Table 1 lists the mean nearest-neighbour distance and surface energy of 10 films with (0001) faces, calculated at the PET-OMat-S level with UPET 0.3.1.

```
crystal       crystal structure    film  mean nearest-neighbour distance (Å)  surface energy (J/m²)
Lu(0001)                    hcp   5.5 Å                                3.275                    0.9
Mg(0001)                    hcp   7.7 Å                                3.168                    0.5
Al(0001)               P6_3/mmc   4.7 Å                                2.840                    0.7
Cu(0001)                    hcp   8.2 Å                                2.549                    1.4
FeRu3(0001)            P6_3/mmc   6.2 Å                                2.534                    2.4
Mn3Ge(0001)            P6_3/mmc   4.2 Å                                2.515                    1.5
TaCo3(0001)                R-3m  16.7 Å                                2.502                    2.4
FeCo2(0001)               P-3m1  12.3 Å                                2.479                    2.1
MnNiO3(0001)                R-3  18.2 Å                                1.930                    0.9
Si3N4(0001)              P6_3/m   5.8 Å                                1.668                    2.6
```

There is a clear tendency for the surface energy to be lower in crystals whose mean nearest-neighbour distance is larger. One departure from this trend involves FeRu3(0001) and MnNiO3(0001): although the mean nearest-neighbour distance of FeRu3(0001) is larger (2.534 Å versus 1.930 Å), its surface energy, 2.4 J/m², is higher than that of MnNiO3(0001), 0.9 J/m². At 3.275 Å, the mean nearest-neighbour distance of Lu(0001) is the largest in the table. That of Si3N4(0001), 1.668 Å, is the smallest. The mean nearest-neighbour distance hardly distinguishes FeRu3(0001) (2.534 Å) from Mn3Ge(0001) (2.515 Å), but the surface energy does, at 2.4 J/m² and 1.5 J/m².